Crystals of three elements, calculated formation energy and mean nearest-neighbour distance

For 15 crystals of three elements, MACE calculations at the MACE-MPA-0 level give the formation energy and mean nearest-neighbour distance shown below. The mean atomic mass is not a calculated result. It follows from the formula.

```
crystal    structure  formation energy (eV/atom)  mean atomic mass (u)  mean nearest-neighbour distance (Å)
Tl3BrCl2       P-6m2                       -1.06                127.32                                 3.31
LiAu2Pt         P2/m                       -0.28                148.99                                 2.78
TiNbMo2         C2/m                       -0.08                 83.17                                 2.73
AlInIr6       P4/mmm                       -0.12                161.89                                 2.72
MgIn2S4       spinel                       -0.82                 54.60                                 2.53
TiNbCo6        P-6m2                       -0.18                 61.80                                 2.50
CoPtMo6         Pm-3                       -0.02                103.71                                 2.50
ZrTiS4          Pmmn                       -1.28                 44.56                                 2.43
Al2Ni7Ge2      P-6m2                       -0.36                 55.46                                 2.38
Mo2GeC      P6_3/mmc                       -0.12                 69.14                                 2.26
AuBS2          I-42d                       -0.03                 67.97                                 2.11
AlIn5N6           R3                       -0.20                 57.09                                 2.06
HfSnO4            Cm                       -2.67                 60.20                                 2.00
CaTiO3          P4mm                       -3.26                 27.19                                 1.96
SiC2N4            Cc                        0.19                 15.45                                 1.45
```

The mean nearest-neighbour distance is largest for Tl3BrCl2, at 3.31 Å, and smallest for SiC2N4, at 1.45 Å. The mean atomic mass is mostly higher where the mean nearest-neighbour distance is larger. Compare MgIn2S4 with Mo2GeC. With 2.53 Å, MgIn2S4 has the larger mean nearest-neighbour distance (against 2.26 Å), yet its mean atomic mass of 54.60 u is lower than the 69.14 u of Mo2GeC.